Crystals of space group P3m1, mean nearest-neighbour distance and Young's modulus

For each of 10 crystals of space group P3m1, the mean nearest-neighbour distance and Young's modulus were calculated with PET-OMAD-S, using UPET 0.3.1, and are entered in the table.

\begin{tabular}{lrr}
\hline
crystal & mean nearest-neighbour distance (Å) & Young's modulus (GPa) \\
\hline
Cd2TeSe & 2.681 & 36 \\
Si4PbC5 & 1.909 & 313 \\
ZnBeHgTe3 & 2.564 & 47 \\
Sc2TaNbN4 & 2.183 & 413 \\
ZnCd3TeSe3 & 2.587 & 43 \\
Al3In3As5P & 2.491 & 75 \\
ZrHfN2 & 2.252 & 368 \\
Ru2SiGe & 2.528 & 258 \\
Cu2AgRu & 2.569 & 141 \\
In3Sb2As & 2.728 & 53 \\
\hline
\end{tabular}

Range of Young's modulus: from 36 GPa for Cd2TeSe up to 413 GPa for Sc2TaNbN4. On the whole, crystals with a higher Young's modulus have a smaller mean nearest-neighbour distance, though not without exception. In3Sb2As goes against this: its Young's modulus is higher than that of ZnCd3TeSe3 (53 GPa against 43 GPa), yet its mean nearest-neighbour distance of 2.728 Å is larger than the 2.587 Å of ZnCd3TeSe3. Split by whether they contain tellurium: 3 crystals do, with a mean Young's modulus of 42 GPa, and the rest average 232 GPa.

Calculations of this kind say nothing about whether each crystal can actually be made, and some of them are known only on paper.